# Films with (11-20) faces compared by surface energy, band gap and ionisation energy

For 10 films with (11-20) faces, surface energy, band gap and ionisation energy were calculated with PBEsol in VASP and are tabulated below.

```
crystal             crystal structure    film  surface energy (J/m²)  band gap (eV)  ionisation energy (eV)
ScGaN2(11-20)                     R3m   5.0 Å                   1.59            1.2                    4.31
InBAs2(11-20)                    P3m1   7.5 Å                   0.13            0.4                    4.71
MnCdTe2(11-20)                   P3m1   6.8 Å                   0.32            0.4                    4.85
Ga4CdSb4S(11-20)                  R3m   4.3 Å                   0.43            1.2                    4.97
CdHg4Te5(11-20)                   R3m   9.2 Å                   0.19            0.7                    4.98
GaInSbN(11-20)                    R3m   3.9 Å                   0.32            1.5                    5.10
In2TlP3(11-20)                   P3m1   4.2 Å                   0.50            1.5                    5.28
Cd2TeSe(11-20)                   P3m1  11.1 Å                   0.24            1.3                    5.45
Zn4CdTe2Se3(11-20)                R3m   4.2 Å                   0.23            2.3                    5.64
Sc2O3(11-20)                      R3m   5.1 Å                   1.11            3.5                    5.67
```

Where the band gap is larger, the ionisation energy is usually higher too. Counter to this, the ionisation energy of ScGaN2(11-20) (4.31 eV) is lower than that of MnCdTe2(11-20) (4.85 eV), although ScGaN2(11-20) has the larger band gap (1.2 eV against 0.4 eV).